Below are calculated values of the electron affinity and minimum direct gap for 8 films that contain zinc, obtained with PBE in Quantum ESPRESSO.

```
crystal         crystal structure                     film  electron affinity (eV)  minimum direct gap (eV)
MgZnF4(100)                     –   13 Å, F at the surface                    4.67                    4.453
ZnSe(110)             zinc blende                   10.1 Å                    3.97                    1.710
ZnAs(010)                    Pbca                   11.0 Å                    3.96                    1.052
ZnCd2Te3(100)               I-4m2                    9.1 Å                    3.80                    1.433
Zn4TeS3(10-10)                  –  13 Å, Te at the surface                    3.69                    0.765
CaZnF4(001)                I4_1/a                   11.2 Å                    3.38                    4.982
ZnCdTe2(11-20)               P3m1                    4.5 Å                    3.22                    2.388
Na2ZnGeO4(010)               C2/m                    4.5 Å                    3.22                    0.932
```

Sorting the crystals by electron affinity gives no clear ordering of the minimum direct gap.